Data: minimum direct gap and mean nearest-neighbour distance of 11 crystals that contain aluminium, each value calculated in VASP 6.6.1 with PBE.

| crystal | structure | minimum direct gap (eV) | mean nearest-neighbour distance (Å) |
|---|---|---|---|
| Ga3AlN4 | Cmmm | 0.78 | 2.096 |
| TaNbAl2O8 | C2/m | 1.60 | 1.959 |
| AlGa2As3 | Cm | 0.49 | 2.484 |
| YSc2AlN4 | Cm | 1.34 | 2.150 |
| AlInCdO4 | R3m | 1.07 | 2.018 |
| Al3InO6 | R-3 | 3.63 | 1.914 |
| YAlO3 | Cc | 3.77 | 1.838 |
| Al2GaN3 | I-4m2 | 3.03 | 1.916 |
| AlGa2SbP2 | Cm | 0.83 | 2.429 |
| AlGa2P3 | R3 | 1.47 | 2.381 |
| Al4Sb3As | P3m1 | 0.22 | 2.615 |

Crystals with a larger minimum direct gap mostly have a smaller mean nearest-neighbour distance. Compare AlGa2P3 with Ga3AlN4: the minimum direct gap is 1.47 eV and 0.78 eV, so AlGa2P3 has the larger minimum direct gap. The mean nearest-neighbour distance of AlGa2P3 (2.381 Å) is nevertheless larger than that of Ga3AlN4 (2.096 Å). The mean nearest-neighbour distance ranges from 1.838 Å for YAlO3 to 2.615 Å for Al4Sb3As.